## Gap between filled and empty levels and defect formation energy in a set of point defects in crystals that contain titanium

We calculated the gap between filled and empty levels and defect formation energy of 10 point defects in crystals that contain titanium with PBEsol in Quantum ESPRESSO 7.5, and the table collects the results.

```
crystal    crystal structure                                      defect  gap between filled and empty levels (eV)  defect formation energy (eV)
SrTiO3                  P4mm            O interstitial, cell of 31 atoms                                      1.87                         1.333
TiSiC2                P6_3mc          C-on-Si antisite, cell of 32 atoms                                      0.70                         4.710
TiFe2PbO6                 R3  Fe vacancy (site 1 of 2), cell of 39 atoms                                      0.18                         2.851
ZrTiO4                Pmc2_1           Ti interstitial, cell of 25 atoms                                      0.02                         0.283
HfTi3O8                   P2  Ti vacancy (site 3 of 3), cell of 23 atoms                                      0.00                        16.307
NaTi2BiO6                 R3         Bi-on-Na antisite, cell of 40 atoms                                      0.00                         3.635
LiTi2InO6                 R3  Ti vacancy (site 1 of 2), cell of 39 atoms                                      0.00                        15.079
Ti3N2O3                 Cmcm   O vacancy (3-fold site), cell of 47 atoms                                      0.00                         4.949
BaSrTi2O6                R3m   O vacancy (5-fold site), cell of 29 atoms                                      0.00                         5.254
TiCoCuO4                Imma                Ti vacancy, cell of 27 atoms                                      0.00                         8.083
```

Among these crystals, the Ti interstitial in ZrTiO4 has the lowest defect formation energy, 0.283 eV, while that of the Ti vacancy in HfTi3O8 is highest, 16.307 eV. A larger gap between filled and empty levels tends to go with a lower defect formation energy in this table. The tendency does not hold for the C-on-Si antisite in TiSiC2 and the Ti interstitial in ZrTiO4. Although the C-on-Si antisite in TiSiC2 has the larger gap between filled and empty levels, 0.70 eV compared with 0.02 eV, its defect formation energy of 4.710 eV is higher than the 0.283 eV of the Ti interstitial in ZrTiO4. The defects are neutral, and their energies refer to atoms exchanged with the pure elements.